# Crystals of three elements: calculated density, volume per atom, Fermi velocity and density of states near the Fermi level

For 11 crystals of three elements I calculated the density, volume per atom, Fermi velocity and density of states near the Fermi level with r2SCAN+rVV10, running the calculations in VASP. The results are in the table that follows.

\begin{tabular}{lrrrrr}
\hline
crystal & structure & density (g/cm³) & volume per atom (Å³) & mean Fermi velocity (×10⁵ m/s) & DOS within 0.2 eV of the Fermi level (states/eV per atom) \\
\hline
FeCoNi2 & Heusler & 8.65 & 11.137 & 3.9 & 0.8 \\
CoWSi & half-Heusler & 10.75 & 13.950 & 2.4 & 1.4 \\
CdSnTe2 & P4mm & 6.13 & 32.943 & 5.3 & 0.3 \\
MnFe2Co & P3m1 & 9.43 & 9.932 & 2.8 & 1.3 \\
Ni2PdSn & Heusler & 10.44 & 13.625 & 6.1 & 0.6 \\
PdPtS2 & R3m & 8.62 & 17.601 & 6.0 & 0.5 \\
HfTaC2 & P4/mmm & 13.64 & 11.669 & 8.6 & 0.2 \\
Ni2AsI & R3m & 6.61 & 20.056 & 2.6 & 1.1 \\
GaInTe2 & R-3m & 6.68 & 27.320 & 9.0 & 0.4 \\
LiIr2Sn & Heusler & 14.55 & 14.550 & 10.4 & 0.2 \\
InNiSn & half-Heusler & 8.36 & 19.352 & 10.2 & 0.3 \\
\hline
\end{tabular}

A larger volume per atom usually goes with a lower density here. Compare LiIr2Sn with FeCoNi2. Although LiIr2Sn has the larger volume per atom, 14.550 Å³ against 11.137 Å³, its density of 14.55 g/cm³ is higher than that of FeCoNi2, 8.65 g/cm³. The mean atomic mass explains why LiIr2Sn is denser than FeCoNi2 despite its larger volume per atom. It is 128 u for LiIr2Sn but only 58 u for FeCoNi2. Of all the crystals here, CdSnTe2 has the largest volume per atom (32.943 Å³), while MnFe2Co has the smallest (9.932 Å³).